# Single layers and their ionisation energy, electron affinity and band gap

The table below lists the ionisation energy, electron affinity and band gap of 8 single layers, calculated with PBE+D4 in CP2K 2026.2. The structures used here come from an earlier relaxation with PBE, a different method.

```
crystal  ionisation energy (eV)  electron affinity (eV)  band gap (eV)
MgI2                       6.79                     3.1            3.7
Mg3CdI8                    6.61                     4.0            2.6
CdI2                       6.45                     3.9            2.6
MgCd3I8                    6.49                     4.0            2.5
MgCdI4                     6.51                     4.1            2.4
InS                        6.41                     4.8            1.6
InSe                       5.95                     4.6            1.4
InTe                       5.37                     4.0            1.3
```

Among these crystals, InTe has the smallest band gap (1.3 eV) and MgI2 the largest (3.7 eV). Compare the ionisation energy and band gap columns: a higher ionisation energy tends to go with a larger band gap. CdI2 and MgCdI4 break the rule: MgCdI4 has a higher ionisation energy (6.51 eV against 6.45 eV) and still a smaller band gap (2.4 eV against 2.6 eV). Take the 3 crystals that contain indium. Their mean band gap is 1.4 eV, against 2.8 eV for the others. A similar ionisation energy does not mean a similar band gap. CdI2 and InS have an ionisation energy of 6.45 eV and 6.41 eV, but a band gap of 2.6 eV and 1.6 eV.